The minimum direct gap and effective electron mass in this table belong to 18 crystals of space group Pm and result from calculations with r2SCAN in GPAW 26.7.0. The column with the mean atomic mass follows from the formula and does not depend on the calculations.

| crystal | mean atomic mass (u) | minimum direct gap (eV) | electron mass (mₑ) |
|---|---|---|---|
| K2GeSnCl6 | 48 | 3.5 | 1.72 |
| Na2AsPH8O10 | 15 | 5.1 | 0.63 |
| CsNaGe2Br6 | 78 | 3.4 | 0.58 |
| Si4GePbN8 | 36 | 2.1 | 0.57 |
| Hf2SiPbO8 | 60 | 2.0 | 0.48 |
| Si4GeSnN8 | 30 | 3.5 | 0.46 |
| KNaH4N2 | 12 | 2.4 | 0.45 |
| Al3InO6 | 29 | 2.7 | 0.38 |
| AlInB2N4 | 27 | 1.3 | 0.37 |
| Si3Ge3N8 | 30 | 4.0 | 0.36 |
| Si7SnC8 | 26 | 2.0 | 0.35 |
| SiGe5N8 | 36 | 3.1 | 0.30 |
| Mg2ZnCdO4 | 36 | 1.6 | 0.27 |
| Si5Sn3 | 62 | 0.5 | 0.20 |
| Mg3Zn2Cd3Se8 | 73 | 1.8 | 0.15 |
| AlInAsP | 62 | 1.5 | 0.13 |
| ZnCd2HgS4 | 77 | 1.2 | 0.13 |
| ZnCd3Te4 | 114 | 1.2 | 0.10 |

Na2AsPH8O10 has the largest minimum direct gap in the table, 5.1 eV, and Si5Sn3 has the smallest, 0.5 eV. Sort the table by minimum direct gap, and the effective electron mass mostly increases along with it. Si3Ge3N8 and Si4GePbN8 go against the tendency. The minimum direct gap of Si3Ge3N8 is larger (4.0 eV, compared with 2.1 eV), and still its effective electron mass is smaller: 0.36 mₑ compared with 0.57 mₑ.